**Films that contain antimony: calculated ionisation energy and mean nearest-neighbour distance**

The table lists the ionisation energy and mean nearest-neighbour distance of 19 films that contain antimony, calculated with r2SCAN in VASP 6.6.1.

```json
[
  {"crystal": "Na3Sb(0001)", "crystal structure": "P6_3/mmc", "film": "4.8 Å", "ionisation energy (eV)": 2.801, "mean nearest-neighbour distance (Å)": 3.04},
  {"crystal": "CaMg2Sb2(10-11)", "crystal structure": "P-3m1", "film": "10.6 Å", "ionisation energy (eV)": 5.127, "mean nearest-neighbour distance (Å)": 2.86},
  {"crystal": "CaZn2Sb2(10-11)", "crystal structure": "P-3m1", "film": "6.8 Å", "ionisation energy (eV)": 4.296, "mean nearest-neighbour distance (Å)": 2.73},
  {"crystal": "In5Sb2As3(100)", "crystal structure": "I-4m2", "film": "6.7 Å", "ionisation energy (eV)": 4.792, "mean nearest-neighbour distance (Å)": 2.70},
  {"crystal": "GaInSb2(11-20)", "crystal structure": "R3m", "film": "6.8 Å", "ionisation energy (eV)": 4.816, "mean nearest-neighbour distance (Å)": 2.70},
  {"crystal": "Ga2InSb3(010)", "crystal structure": "Imm2", "film": "20.2 Å", "ionisation energy (eV)": 4.669, "mean nearest-neighbour distance (Å)": 2.68},
  {"crystal": "GaSb(110)", "crystal structure": "zinc blende", "film": "13.0 Å", "ionisation energy (eV)": 4.680, "mean nearest-neighbour distance (Å)": 2.65},
  {"crystal": "In3SbAsP(100)", "crystal structure": "Imm2", "film": "6.5 Å", "ionisation energy (eV)": 4.873, "mean nearest-neighbour distance (Å)": 2.64},
  {"crystal": "ZnAlSbTe(11-20)", "crystal structure": "R3m", "film": "8.7 Å", "ionisation energy (eV)": 5.288, "mean nearest-neighbour distance (Å)": 2.62},
  {"crystal": "GaIn3Sb2As2(010)", "crystal structure": "Cm", "film": "11.0 Å", "ionisation energy (eV)": 4.901, "mean nearest-neighbour distance (Å)": 2.60},
  {"crystal": "AlIn2SbAs2(100)", "crystal structure": "Imm2", "film": "6.4 Å", "ionisation energy (eV)": 5.087, "mean nearest-neighbour distance (Å)": 2.59},
  {"crystal": "GaIn2SbAs2(010)", "crystal structure": "Imm2", "film": "12.9 Å", "ionisation energy (eV)": 4.747, "mean nearest-neighbour distance (Å)": 2.56},
  {"crystal": "Al2GaSb2As(010)", "crystal structure": "Imm2", "film": "19.1 Å", "ionisation energy (eV)": 5.007, "mean nearest-neighbour distance (Å)": 2.53},
  {"crystal": "Ga3Sb2As(010)", "crystal structure": "Imm2", "film": "19.0 Å", "ionisation energy (eV)": 4.744, "mean nearest-neighbour distance (Å)": 2.52},
  {"crystal": "Ga4CdSb4S(11-20)", "crystal structure": "R3m", "film": "4.3 Å", "ionisation energy (eV)": 5.170, "mean nearest-neighbour distance (Å)": 2.52},
  {"crystal": "Al2SbAs(11-20)", "crystal structure": "R3m", "film": "6.3 Å", "ionisation energy (eV)": 5.325, "mean nearest-neighbour distance (Å)": 2.50},
  {"crystal": "Ga5Sb2As2P(11-20)", "crystal structure": "R3m", "film": "8.2 Å", "ionisation energy (eV)": 5.055, "mean nearest-neighbour distance (Å)": 2.47},
  {"crystal": "AlBSb2(11-20)", "crystal structure": "R3m", "film": "4.0 Å", "ionisation energy (eV)": 5.373, "mean nearest-neighbour distance (Å)": 2.31},
  {"crystal": "CsSbF6(11-20)", "crystal structure": "R-3", "film": "3.8 Å", "ionisation energy (eV)": 9.809, "mean nearest-neighbour distance (Å)": 2.04}
]
```

There is a broad tendency for the ionisation energy to fall as the mean nearest-neighbour distance rises, with some exceptions. Compare CaMg2Sb2(10-11) and Ga3Sb2As(010): the mean nearest-neighbour distance is larger for CaMg2Sb2(10-11) (2.86 Å as opposed to 2.52 Å), yet the ionisation energy of CaMg2Sb2(10-11) is higher, at 5.127 eV against 4.744 eV. The ionisation energy is highest for CsSbF6(11-20), at 9.809 eV, and lowest for Na3Sb(0001), at 2.801 eV.